On the lattice parameter a, maximum zone-centre phonon frequency without LO shift and shear modulus of crystals with the fluorite structure

Calculations with r2SCAN in the unnamed plane-wave code were made for 10 crystals with the fluorite structure, and the lattice parameter a, maximum zone-centre phonon frequency without LO shift and shear modulus obtained from them are listed below.

<table>
<tr><th>crystal</th><th>a (Å)</th><th>max. phonon at Γ, no LO shift (cm⁻¹)</th><th>shear modulus (GPa)</th></tr>
<tr><td>LiGa2</td><td>5.89</td><td>425.9</td><td>6.81</td></tr>
<tr><td>ZnIn2</td><td>6.54</td><td>136.7</td><td>15.15</td></tr>
<tr><td>HgF2</td><td>5.55</td><td>245.1</td><td>18.55</td></tr>
<tr><td>PbF2</td><td>5.92</td><td>249.7</td><td>24.58</td></tr>
<tr><td>CdF2</td><td>5.39</td><td>312.1</td><td>34.66</td></tr>
<tr><td>LaH2</td><td>5.67</td><td>961.3</td><td>36.92</td></tr>
<tr><td>YH2</td><td>5.20</td><td>1129.1</td><td>57.12</td></tr>
<tr><td>NiSi2</td><td>5.38</td><td>334.1</td><td>59.72</td></tr>
<tr><td>LuH2</td><td>4.99</td><td>1223.1</td><td>70.31</td></tr>
<tr><td>ZrO2</td><td>5.09</td><td>573.9</td><td>115.68</td></tr>
</table>

In most cases, a crystal with a higher shear modulus than another had a smaller lattice parameter a. One exception was ZnIn2: its shear modulus was higher than that of LiGa2 (15.15 GPa against 6.81 GPa), yet its lattice parameter a, 6.54 Å, was larger than the 5.89 Å of LiGa2. The values of the shear modulus spanned the range between LiGa2, with 6.81 GPa, and ZrO2, with 115.68 GPa.